**Films with (11-20) faces that contain phosphorus: computed work function and surface energy**

The table lists work function and surface energy for 6 films with (11-20) faces that contain phosphorus, calculated at the LDA level with Quantum ESPRESSO.

```
crystal           crystal structure    film  work function (eV)  surface energy (J/m²)
B3SbAsP(11-20)                 P3m1   5.1 Å                5.68                  1.575
AlB3As2P2(11-20)                R3m   5.1 Å                5.59                  1.397
ZnSiAsP(11-20)                  R3m   5.7 Å                5.47                  0.881
Ga2SbP(11-20)                   R3m   6.1 Å                5.10                  0.719
B2PN(11-20)                     R3m  10.1 Å                5.01                  0.759
MoP(11-20)                  WC type   9.6 Å                4.79                  2.889
```

The table gives no sign of a systematic relation between work function and surface energy. B3SbAsP(11-20) has the largest work function in the table (5.68 eV), and MoP(11-20) has the smallest work function (4.79 eV). Averaged over the 3 crystals that contain arsenic, the work function is 5.58 eV, compared with 4.97 eV for the rest.